Films that contain hafnium, density of states near the Fermi level and work function

This table lists the density of states near the Fermi level and work function of 7 films that contain hafnium, which I calculated with HSE06 in the unnamed code. The geometries were relaxed with r2SCAN in a separate step before I ran these calculations.

```
crystal           crystal structure    film  DOS within 0.2 eV of the Fermi level (states/eV per atom)  work function (eV)
HfTiNbN3(11-20)                P3m1   7.7 Å                                                       0.29                 3.0
Hf2Ta3(001)                    C2/m   8.7 Å                                                       0.75                 3.4
Hf2NbVN4(010)                    Cm   7.8 Å                                                       0.24                 3.5
Hf2Ti2C3N(11-20)               R-3m   4.7 Å                                                       0.25                 3.7
Hf2TiN3(100)                 P2_1/m   5.4 Å                                                       0.19                 3.8
HfN(10-10)                NiAs type  13.5 Å                                                       0.26                 3.9
HfCu2P2(11-20)                P-3m1   9.4 Å                                                       0.10                 4.3
```

I see a tendency for crystals with a larger work function to have a lower density of states near the Fermi level, with some exceptions. This does not hold for HfN(10-10) and Hf2NbVN4(010): HfN(10-10) has the larger work function of the two, 3.9 eV against 3.5 eV, and still the higher density of states near the Fermi level, 0.26 states/eV per atom against 0.24 states/eV per atom. The work function is largest for HfCu2P2(11-20), at 4.3 eV, and smallest for HfTiNbN3(11-20), at 3.0 eV.